I calculated the elastic constant C12 and minimum direct gap of 13 crystals that contain hydrogen with PBE, using VASP, and collected the results in the following table.

| crystal | structure | C12 (GPa) | minimum direct gap (eV) |
|---|---|---|---|
| CeCuGeH | P-3m1 | 57 | 0.191 |
| Ba3CaH8 | Pm-3m | 18 | 0.613 |
| FePb2H6 | Fm-3m | 32 | 0.836 |
| YH2Cl | P6/mmm | 31 | 1.237 |
| AgHF2 | R-3m | 32 | 1.657 |
| Ca2HN | P-3m1 | 39 | 1.840 |
| ScH2F | P4/mmm | 4 | 2.201 |
| Rb2KScH6 | Fm-3m | 8 | 2.945 |
| LiH | rock salt | 13 | 2.973 |
| MgTlH3 | cubic perovskite | 25 | 3.122 |
| CsCaH3 | cubic perovskite | 11 | 3.152 |
| KNaHI | P4mm | 5 | 3.711 |
| NaH | rock salt | 13 | 4.620 |

- Of all the crystals in the table, NaH had the largest minimum direct gap (4.620 eV), and CeCuGeH had the smallest minimum direct gap (0.191 eV).
- I found that a larger minimum direct gap usually went together with a lower elastic constant C12.
- This did not hold for NaH and ScH2F. The minimum direct gap of NaH was larger, 4.620 eV against 2.201 eV, yet its elastic constant C12 was higher, 13 GPa against 4 GPa.